### Project table of crystals of space group C2/m with mean nearest-neighbour distance, Young's modulus and transverse speed of sound

The table below lists the mean nearest-neighbour distance, Young's modulus and transverse speed of sound of 14 crystals of space group C2/m, all calculated with SevenNet-0 in SevenNet.

| crystal | mean nearest-neighbour distance (Å) | Young's modulus (GPa) | transverse speed of sound (km/s) |
|---|---|---|---|
| In2Pd3Bi2 | 2.7999 | 41.9 | 1.2 |
| Mn2TeS | 2.6801 | 50.8 | 1.9 |
| LaYCu2O4 | 1.9565 | 70.9 | 2.2 |
| Ba2LaVO6 | 2.1482 | 72.8 | 2.1 |
| TiTa2Al9 | 2.7035 | 73.1 | 2.1 |
| Ca2LaRuO6 | 2.1038 | 92.4 | 2.6 |
| MgTiO3 | 1.8710 | 128.8 | 3.8 |
| MnFe6 | 2.4205 | 146.0 | 2.6 |
| YScSi2O7 | 1.7410 | 150.8 | 4.0 |
| Ca2LuRuO6 | 2.0745 | 151.8 | 3.1 |
| Al3InO6 | 1.8449 | 188.7 | 4.1 |
| Zr3Hf2O10 | 2.2048 | 258.0 | 3.5 |
| SiGeSn2O8 | 1.8835 | 277.5 | 4.2 |
| WMo3N4 | 2.1651 | 362.0 | 3.6 |

Crystals with a larger mean nearest-neighbour distance tend to have a lower transverse speed of sound, though this is a tendency and not a strict rule. An exception to watch for is Zr3Hf2O10. Its mean nearest-neighbour distance of 2.2048 Å is above the 1.9565 Å of LaYCu2O4, and still its transverse speed of sound (3.5 km/s) is higher than that of LaYCu2O4 (2.2 km/s). For Ba2LaVO6 the mean nearest-neighbour distance is 2.1482 Å and the transverse speed of sound is 2.1 km/s. For WMo3N4 the mean nearest-neighbour distance is almost the same, 2.1651 Å, but the transverse speed of sound is 3.6 km/s. The largest mean nearest-neighbour distance belongs to In2Pd3Bi2, with 2.7999 Å, and the smallest mean nearest-neighbour distance to YScSi2O7, with 1.7410 Å.